**Results for point defects in crystals that contain aluminium: outward shift of the neighbours and defect formation energy**

Listed below are the outward shift of the neighbours and defect formation energy of 8 point defects in crystals that contain aluminium, each of them calculated at the PBEsol level with VASP.

```
crystal     crystal structure                                               defect  mean outward shift of neighbours (Å)  defect formation energy (eV)
Ga3AlN4                    Pm    Al-on-Ga antisite (site 1 of 3), cell of 32 atoms                                   0.0                         -1.75
ScAlN2                   P3m1                  Sc-on-Al antisite, cell of 36 atoms                                   0.1                         -1.01
Al5In3N8                 P3m1            N vacancy (site 2 of 8), cell of 47 atoms                                  -0.1                          0.88
AlGaIn2N4                P3m1    In-on-Ga antisite (site 2 of 2), cell of 48 atoms                                   0.2                          0.97
Al8Te4SeS3                  –    Al vacancy (site 3 of 4), sheet, cell of 31 atoms                                  -0.3                          1.06
Al4SbAs2P                Pmm2                         Sb vacancy, cell of 31 atoms                                  -0.3                          2.80
NbAlPb2O6              P4/mmm  O vacancy (next to 1 Al and 1 Nb), cell of 29 atoms                                   0.1                          5.20
AlGaO3                    R3c                         Ga vacancy, cell of 39 atoms                                   0.2                          9.09
```

For the crystals considered here, knowing the defect formation energy says little about the outward shift of the neighbours, as no consistent relation between them can be seen. Averaging the outward shift of the neighbours separately gives 0.1 Å for the 3 crystals that contain gallium and -0.1 Å for the rest of the table.